## Calculated band gap, effective electron mass and effective hole mass for crystals of space group I-4

This table holds calculated band gap, effective electron mass and effective hole mass for 13 crystals of space group I-4. The calculations used r2SCAN and were run in GPAW. Unlike the other columns, the mean atomic mass follows from the formula alone and needs no calculation.

| crystal | band gap (eV) | electron mass (mₑ) | hole mass (mₑ) | mean atomic mass (u) |
|---|---|---|---|---|
| Ga2CdS4 | 2.8 | 0.235 | 0.5 | 54 |
| ScPS4 | 1.9 | 1.390 | 1.6 | 34 |
| AlGaCdTe4 | 1.9 | 0.563 | 0.3 | 103 |
| ScAlCdTe4 | 1.5 | 0.449 | 1.1 | 99 |
| MgZnSi2As4 | 1.5 | 0.378 | 0.2 | 56 |
| Mg2SiGeAs4 | 1.5 | 0.521 | 0.3 | 56 |
| GaInHgSe4 | 1.3 | 0.129 | 0.3 | 100 |
| Be2SiGeP4 | 1.1 | 0.330 | 0.3 | 30 |
| NaIn2AgSe4 | 1.1 | 0.146 | 0.4 | 85 |
| In2HgSe4 | 1.1 | 0.121 | 0.3 | 107 |
| ZnBeSn2As4 | 0.8 | 0.066 | 0.1 | 76 |
| ZrGe5Pb4 | 0.4 | 0.410 | 0.5 | 128 |
| ZnCu2GeSe4 | 0.3 | 0.057 | 0.2 | 73 |

The band gap and the effective electron mass tend to move together in this set: crystals with a larger band gap usually have a larger effective electron mass. Against this trend, GaInHgSe4 has an effective electron mass of 0.129 mₑ, which is smaller than the 0.410 mₑ of ZrGe5Pb4, although its band gap of 1.3 eV is larger than the 0.4 eV of ZrGe5Pb4. Averaged over the 4 crystals that contain selenium, the effective electron mass is 0.113 mₑ. For the rest it is 0.482 mₑ. At the top of the effective electron mass range is ScPS4 with 1.390 mₑ, and at the bottom is ZnCu2GeSe4 with 0.057 mₑ.